## Results for crystals that contain indium: volume per atom and Poisson's ratio

Below are volume per atom and Poisson's ratio for 12 crystals that contain indium, as obtained from calculations with SevenNet-l3i5+D3(BJ) in SevenNet 0.13.0. The mean atomic mass is not a calculated result. It follows from the chemical formula.

```
crystal      structure  mean atomic mass (u)  volume per atom (Å³)  Poisson's ratio
AlIn3Sb4            Cm                   107                  33.5             0.37
GaIn2Sb3            Cc                   111                  32.7             0.35
AlIn2As3          P3m1                    80                  26.6             0.32
Al3InSbAs3          Cm                    68                  25.8             0.32
Ga3InSe4          P3m1                    80                  25.7             0.31
GaIn4P5            I-4                    68                  24.4             0.26
GaInS3             R3c                    56                  20.3             0.41
AlIn2N3           P3m1                    50                  13.9             0.32
ScInO3             R3m                    42                  13.0             0.34
YAl2Ga2InN6         C2                    40                  12.8             0.34
AlIn3P2O10          P1                    37                  12.6             0.25
AlGa2InO6        P-3m1                    38                  10.8             0.34
```

The highest Poisson's ratio in the table belongs to GaInS3 (0.41), the lowest to AlIn3P2O10 (0.25). In this table, Poisson's ratio and mean atomic mass appear unrelated.